Table of band gap and ionisation energy for a set of sheets that contain iodine

This report covers 8 sheets that contain iodine. Their band gap and ionisation energy were obtained from PBEsol calculations carried out in SIESTA 5.4.2 and are given in the following table.

| crystal | band gap (eV) | ionisation energy (eV) |
|---|---|---|
| Mg4IBr7 | 4.617 | 6.86 |
| MgI2 | 3.623 | 6.37 |
| ScSbI6 | 2.211 | 6.10 |
| LiAlI4 | 1.534 | 5.81 |
| BiIO | 1.453 | 6.46 |
| HfTe2I2 | 1.012 | 5.21 |
| LaTe2I2 | 0.941 | 5.60 |
| NiI2 | 0.222 | 5.08 |

At the upper end of the range, Mg4IBr7 reaches a band gap of 4.617 eV. At the lower end stands NiI2, with 0.222 eV. Crystals with a larger band gap tend to have a higher ionisation energy as well, although the relation is not strict. The comparison of ScSbI6 with BiIO runs against this tendency. Although the band gap of ScSbI6 is larger, at 2.211 eV compared with 1.453 eV, its ionisation energy of 6.10 eV is lower than the 6.46 eV of BiIO.